Computed outward shift of the neighbours, gap between filled and empty levels and defect formation energy for point defects in crystals that contain molybdenum

Listed are 20 point defects in crystals that contain molybdenum with their outward shift of the neighbours, gap between filled and empty levels and defect formation energy, each calculated with PBE+D3(BJ) in VASP 6.6.1.

```
crystal    crystal structure                                                                         defect  mean outward shift of neighbours (Å)  gap between filled and empty levels (eV)  defect formation energy (eV)
WMoSe2S2               P-6m2                                            Se-on-Mo antisite, cell of 24 atoms                                   0.2                                      0.00                           5.4
W2Mo2Se7S               P3m1                              Se-on-W antisite (next to 6 Se), cell of 36 atoms                                   0.1                                      0.00                           4.7
W3MoTe4S4               P3m1                                S-on-W antisite (site 2 of 3), cell of 36 atoms                                   0.1                                      0.00                           3.6
Mo2TeSeS2               P3m1                      S-on-Mo antisite (next to 3 S and 3 Se), cell of 24 atoms                                   0.1                                      0.00                           5.3
Mo4Se3S5                P3m1                               S-on-Mo antisite (site 4 of 4), cell of 36 atoms                                   0.1                                      0.00                           5.6
Mo4TeSe7                P3m1                              Te-on-Se antisite (site 1 of 7), cell of 36 atoms                                   0.1                                      0.40                           0.7
WMo3Se2S6               Pmm2                      S-on-Mo antisite (next to 2 S and 4 Se), cell of 24 atoms                                   0.0                                      0.00                           5.4
MoSeS                  P-6m2                                             Se-on-S antisite, cell of 24 atoms                                   0.0                                      0.70                           0.5
WMo3Se4S4               P3m1                                     Mo vacancy (site 1 of 3), cell of 35 atoms                                   0.0                                      0.00                           5.8
WMoTeSe3                P3m1                                    Mo vacancy (next to 6 Se), cell of 35 atoms                                   0.0                                      0.00                           5.4
WMoTe2S2                P3m1                               W-on-Mo antisite (next to 6 S), cell of 36 atoms                                   0.0                                      0.00                           0.2
WMoTeS3                 P3m1                                      S vacancy (site 1 of 3), cell of 23 atoms                                   0.0                                      0.00                           3.6
Mo2Se3S                 P3m1                                                    S vacancy, cell of 23 atoms                                   0.0                                      0.09                           3.6
Mo4SeS7                   Pm                                      S vacancy (site 5 of 7), cell of 23 atoms                                   0.0                                      0.19                           3.4
Mo2SeS3               Pmn2_1                                      S vacancy (site 3 of 3), cell of 23 atoms                                   0.0                                      0.14                           3.4
Mo2TeSe3                P3m1  Se-on-Te antisite, −1.5% biaxial strain in the (0001) plane, cell of 24 atoms                                   0.0                                      0.67                          −0.8
WMoS4                    R3m                                      S vacancy (site 4 of 4), cell of 23 atoms                                   0.0                                      0.11                           3.3
W3MoS8                  Imm2                                      S vacancy (site 4 of 4), cell of 23 atoms                                   0.0                                      0.22                           3.4
MoSe2               P6_3/mmc                                                   Mo vacancy, cell of 23 atoms                                  −0.1                                      0.00                           5.3
WMoSe4                 P-6m2         Mo vacancy, −1.6% biaxial strain in the (0001) plane, cell of 23 atoms                                  −0.1                                      0.00                           5.2
```

No crystal in the table exceeds the defect formation energy of the Mo vacancy in WMo3Se4S4 (5.8 eV), and none falls below that of the Se-on-Te antisite in Mo2TeSe3 (−0.8 eV). Where the gap between filled and empty levels is larger, the defect formation energy is mostly lower. An exception is the S vacancy in Mo2Se3S: its gap between filled and empty levels is larger than that of the W-on-Mo antisite in WMoTe2S2 (0.09 eV against 0.00 eV), yet its defect formation energy is higher (3.6 eV against 0.2 eV).